Below you'll find the electron affinity, band gap and ionisation energy of 9 films that contain caesium. Everything was calculated in GPAW 26.7.0 at the HSE06@PBE level. All structures had already been relaxed with PBE before these calculations.

| crystal | crystal structure | film | electron affinity (eV) | band gap (eV) | ionisation energy (eV) |
|---|---|---|---|---|---|
| CsBiF6(11-20) | R-3 | 8.2 Å | 6.31 | 5.188 | 11.50 |
| CsSbF6(11-20) | R-3 | 12.2 Å | 3.91 | 7.396 | 11.31 |
| CsLiBr2(100) | P4/nmm | 13.1 Å | 1.51 | 5.289 | 6.80 |
| CsKBr2(11-20) | R-3m | 5.0 Å | 1.38 | 5.167 | 6.55 |
| Cs2SnI4Br2(110) | Imm2 | 13.7 Å | 4.96 | 1.487 | 6.45 |
| Cs2IF(11-20) | R-3m | 4.8 Å | 1.35 | 4.463 | 5.81 |
| CsRbGa2S4(100) | C2 | 17.7 Å | 2.20 | 3.605 | 5.81 |
| Cs2O(11-20) | R-3m | 10.7 Å | 1.39 | 1.823 | 3.21 |
| Cs2PdC2(11-20) | P-3m1 | 5.7 Å | 0.68 | 1.740 | 2.42 |

CsSbF6(11-20) has the largest band gap here, 7.396 eV. At the other end is Cs2SnI4Br2(110), with 1.487 eV. Roughly speaking, crystals with a larger band gap tend to have a higher ionisation energy too.

One exception is Cs2O(11-20) against Cs2SnI4Br2(110): Cs2O(11-20) has the larger band gap (1.823 eV versus 1.487 eV), but its ionisation energy is lower, 3.21 eV versus 6.45 eV. The band gap of CsBiF6(11-20) is 5.188 eV, that of CsLiBr2(100) is 5.289 eV, so hardly any difference. Their ionisation energy, though, is 11.50 eV versus 6.80 eV.